Listed below are the outward shift of the neighbours and maximum shift of a host atom of 9 aluminium vacancies, as calculated with PET-OMat-S in UPET.

```
crystal	crystal structure	defect	mean outward shift of neighbours (Å)	max. shift of a host atom (Å)
BaAl9Fe2	P6/mmm	Al vacancy (2-fold site), cell of 23 atoms	-0.09	0.09
AlGa2As3	P3m1	Al vacancy, +3% biaxial strain in the (0001) plane, cell of 23 atoms	-0.07	0.24
LaAlO3	Cmcm	Al vacancy (site 1 of 2), cell of 29 atoms	0.13	0.25
Al8Cu3Pt	C222	Al vacancy (next to 11 Al, 2 Cu and 2 Pt), cell of 35 atoms	0.00	0.28
AlGaInAs3	P3m1	Al vacancy, cell of 23 atoms	-0.11	0.28
MnAl2O4	spinel	Al vacancy, cell of 55 atoms	0.28	0.29
AlIn2N3	Cmc2_1	Al vacancy, cell of 23 atoms	0.32	0.36
Al4In2PN5	P3m1	Al vacancy (site 4 of 4), cell of 35 atoms	0.13	0.69
Al2AsP	R3m	Al vacancy (next to 4 P), cell of 31 atoms	0.27	0.91
```

- A broad positive relation between outward shift of the neighbours and maximum shift of a host atom is seen: the crystals with a larger outward shift of the neighbours mostly show a larger maximum shift of a host atom.
- One deviation is seen for the Al vacancy in AlGa2As3 compared with the Al vacancy in AlGaInAs3: the outward shift of the neighbours is larger for the Al vacancy in AlGa2As3 (-0.07 Å) than for the Al vacancy in AlGaInAs3 (-0.11 Å), whereas the maximum shift of a host atom of the Al vacancy in AlGa2As3 (0.24 Å) is smaller than that of the Al vacancy in AlGaInAs3 (0.28 Å).
- A further exception is given by the Al vacancy in MnAl2O4 and the Al vacancy in Al4In2PN5: the Al vacancy in MnAl2O4 has the larger outward shift of the neighbours (0.28 Å against 0.13 Å), yet its maximum shift of a host atom of 0.29 Å is smaller than that of the Al vacancy in Al4In2PN5 (0.69 Å).
- Values of the outward shift of the neighbours range from -0.11 Å for the Al vacancy in AlGaInAs3 to 0.32 Å for the Al vacancy in AlIn2N3.